I calculated the formation energy and mean nearest-neighbour distance of 14 crystals of three elements with rev-vdW-DF2 in VASP. The results are in the table. The mean atomic mass is not an output of the calculations but is fixed by the formula.

```
crystal    structure  formation energy (eV/atom)  mean nearest-neighbour distance (Å)  mean atomic mass (u)
Ga2Ge3Se6        R3m                       -0.34                                 2.60                 75.56
BiSb3Te6          Pm                       -0.14                                 3.05                133.99
InSbTe3         P2/m                       -0.19                                 3.01                123.88
VW3Se8          Imm2                       -0.58                                 2.52                102.85
Ga2BiBr          R3m                       -0.22                                 2.67                107.08
AlInO3           R3m                       -2.47                                 1.95                 37.96
Tl2PbC2        P-3m1                        1.48                                 2.53                128.00
CdSn2O3       P4/nmm                       -1.17                                 2.25                 66.30
Sn3PbO4           Cm                       -1.31                                 2.17                 78.42
TiWTe4         P-6m2                       -0.32                                 2.76                123.68
ZrPdTe4         P2/m                       -0.50                                 2.80                118.01
ZrWN2            P-6                       -1.17                                 2.10                 75.77
Ga3In5S8        P3m1                       -0.63                                 2.47                 64.98
GePb3O4           Cm                       -1.21                                 2.13                 94.78
```

The mean nearest-neighbour distance is largest for BiSb3Te6 (3.05 Å) and smallest for AlInO3 (1.95 Å). In most cases, the crystal with the larger mean nearest-neighbour distance also has the higher formation energy. An exception is ZrPdTe4: its mean nearest-neighbour distance is larger than that of Tl2PbC2 (2.80 Å against 2.53 Å), yet its formation energy is lower (-0.50 eV/atom against 1.48 eV/atom).